The table lists the minimum optical phonon frequency, maximum zone-centre phonon frequency without LO shift and electronic permittivity of 19 crystals that contain yttrium. All values were calculated with PBE in Quantum ESPRESSO.

| crystal | min. optical phonon at Γ (cm⁻¹) | max. phonon at Γ, no LO shift (cm⁻¹) | electronic relative permittivity |
|---|---|---|---|
| Y2ScInN4 (C2/m) | 104 | 555 | 9.380 |
| YScAlN3 (P3m1) | 140 | 649 | 9.266 |
| Y3InN4 (C2/m) | 90 | 546 | 9.221 |
| YHSe (P-6m2) | 180 | 1051 | 8.748 |
| Y2Te2S (P-6m2) | 40 | 319 | 7.302 |
| YScN2 (P3m1) | 220 | 528 | 6.977 |
| LaYS3 (P3m1) | 78 | 278 | 6.938 |
| YAlN2 (R3m) | 135 | 690 | 6.442 |
| YAlN2 (P-4m2) | 235 | 598 | 6.341 |
| YAlN2 (C2/m) | 151 | 786 | 5.928 |
| YAgO2 (P6_3/mmc) | 32 | 622 | 4.929 |
| Ba2YBiO6 (Fm-3m) | -109 | 678 | 4.790 |
| Y2Zr2O7 (Fd-3m) | 18 | 752 | 4.725 |
| LaYO3 (P3m1) | 112 | 480 | 4.598 |
| YTaO4 (P2/c) | 108 | 792 | 4.594 |
| Y2O3 (P-3m1) | 133 | 485 | 4.415 |
| LuYO3 (P3m1) | 115 | 505 | 4.329 |
| Y2O3 (R-3c) | 143 | 566 | 4.120 |
| YAsO4 (I4_1/amd) | 92 | 834 | 3.606 |

The minimum optical phonon frequency and the maximum zone-centre phonon frequency without LO shift show no clear relation in this table. The highest maximum zone-centre phonon frequency without LO shift in the table is that of YHSe, 1051 cm⁻¹. The lowest is that of LaYS3, 278 cm⁻¹. Negative values in the table denote imaginary phonon frequencies. An imaginary frequency shows that the structure is not stable in this form.